This memo collects calculated work function and density of states near the Fermi level for 9 films with (010) faces. The calculations were run with r2SCAN in VASP 6.6.1. The structures used here come from an earlier relaxation with PBE.

| crystal | crystal structure | film | work function (eV) | DOS within 0.2 eV of the Fermi level (states/eV per atom) |
|---|---|---|---|---|
| CoNiSi2(010) | Pmn2_1 | 15.6 Å | 5.012 | 0.5 |
| W3Mo2(010) | Fmmm | 6.8 Å | 4.873 | 0.9 |
| TaNbAsP(010) | Imm2 | 8.5 Å | 4.716 | 0.7 |
| NbW(010) | Cmmm | 20.5 Å | 4.666 | 0.7 |
| GaAlSb2(010) | Cm | 8.4 Å | 4.647 | 0.4 |
| TaPO(010) | P2_1/c | 8.5 Å | 4.538 | 0.3 |
| Al2CuAg2(010) | Immm | 5.9 Å | 4.340 | 0.4 |
| GeSn(010) | Fmmm | 8.2 Å | 4.317 | 0.5 |
| Hf2CN(010) | Pmmn | 6.9 Å | 2.758 | 0.2 |

The work function and the density of states near the Fermi level mostly move in the same direction. A crystal with a larger work function usually also has a higher density of states near the Fermi level. Comparing CoNiSi2(010) with TaNbAsP(010) shows an exception. The work function of CoNiSi2(010) is larger (5.012 eV against 4.716 eV), while its density of states near the Fermi level is lower (0.5 states/eV per atom against 0.7 states/eV per atom). GaAlSb2(010) and GeSn(010) likewise go against the tendency. With a work function of 4.647 eV, GaAlSb2(010) is above GeSn(010) at 4.317 eV. Even so, the density of states near the Fermi level of GaAlSb2(010) is lower: 0.4 states/eV per atom against 0.5 states/eV per atom.